What follows is a table of band gap, ionisation energy and electron affinity for 10 sheets that contain hydrogen, all of it calculated with HSE06@PBE in GPAW. All structures were first relaxed with r2SCAN+D3(BJ), and the calculations start from those.

```
crystal	form	band gap (eV)	ionisation energy (eV)	electron affinity (eV)
CaH2O2	3 layers	5.366	6.215	0.849
Mg2H2O3	single layer	4.254	5.114	0.860
AlHO2	2 layers	6.025	6.965	0.940
LiHO	single layer	5.618	6.564	0.946
ZnH2O2	4 layers	4.225	5.337	1.112
MgCdH4O4	2 layers	4.101	5.382	1.281
ZnCdH4O4	2 layers	3.830	5.411	1.581
SnH4N2F2	single layer	4.995	6.867	1.871
CdH2O2	2 layers	3.640	5.628	1.989
SiH	2 layers	2.845	5.523	2.678
```

The band gap and the electron affinity largely move against each other: the larger the one, the smaller the other, as a rule. AlHO2 and CaH2O2 break the pattern. With 6.025 eV, AlHO2 has the larger band gap (against 5.366 eV for CaH2O2), while its electron affinity of 0.940 eV is larger than the 0.849 eV of CaH2O2.